In this exercise we look at 9 crystals that contain calcium. Their band gaps were calculated with r2SCAN+rVV10, using VASP, and are listed in the table. The crystal structures were relaxed beforehand with PBE, a different method from the one used for these values. The mean atomic mass follows from the chemical formula alone and did not need any calculation.

```
crystal	structure	mean atomic mass (u)	band gap (eV)
Ca3MgF8	Cmmm	25	7.098
SrCaZr2O6	P4/mmm	41	3.827
CaNb2Sn3O9	P-3m1	48	2.422
Ba3CaNb2O9	P-3m1	52	3.236
SrCaHf2O6	I-42m	58	4.733
Ca2ZrTiO6	P4/mmm	32	1.987
CaOsO3	I4/mcm	56	0.000
CaCoO2	P4/mmm	33	0.000
CaZn2As2	P-3m1	64	0.769
```

Sorting by mean atomic mass does not bring the band gap into any recognisable order for this set.